## Calculated mean nearest-neighbour distance and surface energy of films that contain strontium

The mean nearest-neighbour distance and surface energy of 9 films that contain strontium are listed below. They were computed with UPET 0.3.1, using PET-MAD-S 1.6.

| crystal | crystal structure | film | mean nearest-neighbour distance (Å) | surface energy (J/m²) |
|---|---|---|---|---|
| SrW2O6(010) | C2/m | 17.6 Å | 1.94 | 1.025 |
| Sr2Ca2SiGe(100) | Pmn2_1 | 9.8 Å | 3.00 | 0.810 |
| SrAlGa(11-20) | P-6m2 | 4.4 Å | 2.73 | 0.946 |
| SrPd2P2(100) | I4/mmm | 6.3 Å | 2.49 | 0.946 |
| SrMg2(10-10) | P6_3/mmc | 16.7 Å | 3.34 | 0.577 |
| Sr2NF(11-20) | R-3m | 3.8 Å | 2.34 | 0.803 |
| Sr2MgSb2(010) | Cmc2_1 | 8.8 Å | 3.01 | 0.658 |
| SrF2(110) | fluorite | 8.2 Å | 2.43 | 0.651 |
| SrB6(110) | Pm-3m | 8.9 Å | 1.86 | 3.246 |

At the top of the range in surface energy stands SrB6(110), with 3.246 J/m². At the bottom stands SrMg2(10-10), with 0.577 J/m². Most crystals with a higher surface energy have a smaller mean nearest-neighbour distance. The rule is not strict. Sr2Ca2SiGe(100) and SrF2(110) go against this tendency. The surface energy of Sr2Ca2SiGe(100) is higher, 0.810 J/m² against 0.651 J/m². Yet its mean nearest-neighbour distance is larger, 3.00 Å against 2.43 Å. SrAlGa(11-20) and Sr2NF(11-20) also depart from the trend. With 0.946 J/m², SrAlGa(11-20) has a higher surface energy than Sr2NF(11-20), which has 0.803 J/m². The mean nearest-neighbour distance of SrAlGa(11-20) (2.73 Å) is still larger than the mean nearest-neighbour distance of Sr2NF(11-20) (2.34 Å). The surface energy is almost equal for Sr2Ca2SiGe(100) (0.810 J/m²) and Sr2NF(11-20) (0.803 J/m²). The mean nearest-neighbour distance, however, is 3.00 Å for Sr2Ca2SiGe(100) and 2.34 Å for Sr2NF(11-20).